**Maximum gap near the Fermi level, maximum shift of a host atom and defect formation energy of point defects in crystals that contain oxygen**

This table contains calculated values of maximum gap near the Fermi level, maximum shift of a host atom and defect formation energy for 15 point defects in crystals that contain oxygen. All calculations were done in VASP 6.6.1 using PBEsol.

```
crystal    crystal structure                                                                      defect  max. gap near the Fermi level (eV)  max. shift of a host atom (Å)  defect formation energy (eV)
NaTi2BiO6               P4mm                                           Bi interstitial, cell of 31 atoms                               1.341                           2.39                          4.70
SnSiO4                  Cmmm                                   O vacancy (4-fold site), cell of 23 atoms                               2.251                           0.83                          3.67
ScGaO3              P6_3/mmc                                            H interstitial, cell of 31 atoms                               2.078                           0.50                          1.02
Ga4GeO8                 C2/m                                  O vacancy (next to 4 Ga), cell of 25 atoms                               1.837                           0.46                          4.65
Bi2SeO2               I4/mmm                                            H interstitial, cell of 26 atoms                               0.549                           0.44                          1.00
LiNbZnO4              P4_122                                         Li-on-Nb antisite, cell of 28 atoms                               1.936                           0.34                         11.69
Li2NbBiO6                 R3                                         Nb-on-Bi antisite, cell of 40 atoms                               1.813                           0.22                         -7.31
Mg2ZnO3                 Immm       Zn vacancy, +1.5% biaxial strain in the (001) plane, cell of 29 atoms                               3.115                           0.18                          4.88
LiO                    P-62m                                  Li vacancy (site 2 of 2), cell of 35 atoms                               2.144                           0.14                          3.25
Mg2SiO4                 Imma                                           Li interstitial, cell of 29 atoms                               4.671                           0.14                          2.57
NaAgO                 I4/mmm                                         Ag-on-Na antisite, cell of 36 atoms                               1.202                           0.11                          2.30
PtO2                    Pnnm                                            H interstitial, cell of 25 atoms                               0.528                           0.10                         -0.27
ScBiTeO2                Fmm2  Bi-on-Sc antisite, −2% biaxial strain in the (110) plane, cell of 25 atoms                               0.728                           0.10                          4.86
Mg2TiGeO6                 R3                                         Ge-on-Ti antisite, cell of 40 atoms                               3.376                           0.05                          3.84
K3TaNb2O9               Amm2                                   K vacancy (site 2 of 2), cell of 29 atoms                               1.988                           0.04                          4.50
```

Comparing the defect formation energy with the maximum shift of a host atom for these crystals gives no clear relation. All defects are taken as neutral. Their energies refer to atoms exchanged with the pure elements.